This record gives calculated defect formation energy and maximum shift of a host atom for 13 point defects in crystals that contain chromium. The calculations were run in SevenNet with SevenNet-l3i5.

```
crystal     crystal structure                                              defect  defect formation energy (eV)  max. shift of a host atom (Å)
CrSb2                  I4/mcm                        Sb vacancy, cell of 23 atoms                           0.4                            0.2
CrAuS2                   R-3m                        Au vacancy, cell of 27 atoms                           0.2                            0.1
CrWMo2N4                P-3m1                 Mo-on-Cr antisite, cell of 32 atoms                           0.7                            0.0
CrW2MoN4                   Cm  N vacancy (next to 3 Cr and 3 W), cell of 23 atoms                           1.4                            0.1
KCrP2S7                    C2                    S interstitial, cell of 34 atoms                           0.6                            1.2
Cr2FeS4                spinel                 Fe-on-Cr antisite, cell of 28 atoms                           0.7                            0.1
TiCrC2                   R-3m                        Cr vacancy, cell of 27 atoms                           4.1                            0.2
Cr2CuS4                spinel                        Cr vacancy, cell of 27 atoms                           3.8                            0.1
ZrHfCrN3                 P3m1                 Cr-on-Zr antisite, cell of 24 atoms                           2.4                            0.2
CrAl3Cd2S8               R-3m                    N interstitial, cell of 29 atoms                           2.4                            0.6
Cr3MoB4                  Amm2          Cr vacancy (site 1 of 2), cell of 23 atoms                           2.1                            0.0
ZrCr2             cubic Laves                 Zr-on-Cr antisite, cell of 24 atoms                           1.8                            0.1
CrCoS2Br2                   –                 Co vacancy, sheet, cell of 35 atoms                           1.3                            0.5
```

The highest defect formation energy in the table belonged to the Cr vacancy in TiCrC2, at 4.1 eV, and the lowest to the Au vacancy in CrAuS2, at 0.2 eV. The defect formation energy and the maximum shift of a host atom appeared unrelated for this set. The energies listed were for neutral defects, referenced to the pure elements as the source and sink of atoms.